# Crystals that contain strontium, effective hole mass, effective electron mass, mean nearest-neighbour distance and band gap

Below are the effective hole mass, effective electron mass, mean nearest-neighbour distance and band gap for 8 crystals that contain strontium. I computed every value with rev-vdW-DF2 in VASP 6.6.1.

```json
[
  {"crystal": "SrPbSbI", "structure": "R3m", "hole mass (mₑ)": 0.5, "electron mass (mₑ)": 0.333, "mean nearest-neighbour distance (Å)": 3.199, "band gap (eV)": 1.2},
  {"crystal": "SrSnI2Br2", "structure": "R3m", "hole mass (mₑ)": 2.1, "electron mass (mₑ)": 0.404, "mean nearest-neighbour distance (Å)": 3.107, "band gap (eV)": 2.0},
  {"crystal": "SrPbAsI", "structure": "R3m", "hole mass (mₑ)": 0.6, "electron mass (mₑ)": 0.367, "mean nearest-neighbour distance (Å)": 3.076, "band gap (eV)": 1.4},
  {"crystal": "SrS", "structure": "rock salt", "hole mass (mₑ)": 0.5, "electron mass (mₑ)": 0.410, "mean nearest-neighbour distance (Å)": 3.006, "band gap (eV)": 2.4},
  {"crystal": "Sr2MgS3", "structure": "P-3m1", "hole mass (mₑ)": 0.5, "electron mass (mₑ)": 0.430, "mean nearest-neighbour distance (Å)": 2.838, "band gap (eV)": 2.4},
  {"crystal": "SrSnS3", "structure": "R3m", "hole mass (mₑ)": 1.3, "electron mass (mₑ)": 0.253, "mean nearest-neighbour distance (Å)": 2.762, "band gap (eV)": 0.3},
  {"crystal": "SrGeCl4", "structure": "P4/nmm", "hole mass (mₑ)": 1.4, "electron mass (mₑ)": 0.561, "mean nearest-neighbour distance (Å)": 2.674, "band gap (eV)": 3.0},
  {"crystal": "SrSnO2", "structure": "P2_1/m", "hole mass (mₑ)": 3.1, "electron mass (mₑ)": 0.932, "mean nearest-neighbour distance (Å)": 2.158, "band gap (eV)": 1.7}
]
```

The effective electron mass runs from 0.253 mₑ for SrSnS3 up to 0.932 mₑ for SrSnO2. On the whole the effective electron mass goes up with the band gap, with some exceptions. One exception is SrS: its band gap is larger than that of SrSnO2 (2.4 eV against 1.7 eV), yet its effective electron mass is smaller (0.410 mₑ against 0.932 mₑ).